The following table gives 6 films with (111) faces together with their work function, density of states near the Fermi level and surface energy, as obtained from r2SCAN calculations run in the unnamed plane-wave code.

```
crystal     crystal structure    film  work function (eV)  DOS within 0.2 eV of the Fermi level (states/eV per atom)  surface energy (J/m²)
VIr3(111)          Cu3Au type  11.0 Å                5.36                                                      0.759                  2.752
TiH2(111)            fluorite  15.3 Å                4.06                                                      0.610                  1.349
InPt3(111)         Cu3Au type  11.5 Å                4.89                                                      0.796                  1.439
Sn(111)                   fcc  13.9 Å                3.96                                                      0.483                  0.251
Pd(111)                   fcc  20.5 Å                5.25                                                      2.060                  1.468
Cu3Au(111)         Cu3Au type  10.7 Å                4.90                                                      0.350                  1.327
```

At one end of the range is Pd(111), whose density of states near the Fermi level is highest in the table at 2.060 states/eV per atom, and at the other end is Cu3Au(111), whose density of states near the Fermi level is lowest, at 0.350 states/eV per atom. A higher density of states near the Fermi level and a higher surface energy tend to go together in these crystals, even if not every crystal fits the pattern. Not every pair follows this pattern. Compare InPt3(111) and VIr3(111): InPt3(111) has the higher density of states near the Fermi level, 0.796 states/eV per atom to 0.759 states/eV per atom, and still its surface energy, 1.439 J/m², is lower than the 2.752 J/m² of VIr3(111).